**Calculated density of states near the Fermi level, mean nearest-neighbour distance and density of crystals that contain mercury**

This table gives calculated values of density of states near the Fermi level, mean nearest-neighbour distance and density for 11 crystals that contain mercury. The calculations were done with rSCAN in VASP 6.6.1. The mean atomic mass in the table is not a result of the calculations. It follows directly from the chemical formula.

```
crystal    structure  DOS within 0.2 eV of the Fermi level (states/eV per atom)  mean nearest-neighbour distance (Å)  density (g/cm³)  mean atomic mass (u)
HgSnTeSe        Pmm2                                                       0.18                               2.8380             7.47                 131.5
BaHgBi         P-6m2                                                       0.88                               3.2639             8.16                 182.3
CdHgO2        P4/mmm                                                       0.14                               2.3968            10.36                  86.2
LiHg       CsCl type                                                       0.29                               2.8506             9.66                 103.8
HgPbTe2         R-3m                                                       0.31                               3.1311             8.71                 165.7
HgPdPb4         I422                                                       0.39                               3.0425            12.00                 189.3
LiHg2Si2      P4/mbm                                                       0.37                               2.5731             7.85                  92.9
NiHgPb4         I422                                                       0.47                               2.9939            11.88                 181.3
HgPtPb4         I422                                                       0.38                               3.0372            12.92                 204.1
AuHg3     Cu3Au type                                                       0.35                               3.1409            15.13                 199.7
YHg        CsCl type                                                       0.81                               3.2117             9.43                 144.7
```

As a rule, crystals with a higher density of states near the Fermi level also have a larger mean nearest-neighbour distance, though there are exceptions. Compared with AuHg3, NiHgPb4 has the higher density of states near the Fermi level (0.47 states/eV per atom against 0.35 states/eV per atom), yet its mean nearest-neighbour distance of 2.9939 Å is smaller than the 3.1409 Å of AuHg3. We see this again for LiHg2Si2 and LiHg. Here LiHg2Si2 has the higher density of states near the Fermi level, 0.37 states/eV per atom compared with 0.29 states/eV per atom for LiHg. Even so, its mean nearest-neighbour distance is smaller, at 2.5731 Å as opposed to 2.8506 Å.